For 6 crystals that contain tellurium, the band gap and isotopically pure lattice thermal conductivity at 300 K below were calculated with r2SCAN in the unnamed code.

```
crystal,band gap (eV),"lattice thermal conductivity at 300 K, single isotopes (W/(m K))"
ZnCdTe2 (Pmc2_1),1.40,5.67
Zn3HgTe4 (P-43m),1.09,3.46
ZnCdTe2 (Pmn2_1),1.37,4.86
Cd2TeS (R3m),0.46,4.83
MgZn4Te5 (I-4m2),1.92,13.10
Zn3CdTe4 (Pmm2),1.53,7.86
```

Crystals with a larger band gap mostly have a higher isotopically pure lattice thermal conductivity at 300 K. Compare Zn3HgTe4 and Cd2TeS: Zn3HgTe4 has the larger band gap (1.09 eV, 0.46 eV), but the lower isotopically pure lattice thermal conductivity at 300 K (3.46 W/(m K), 4.83 W/(m K)).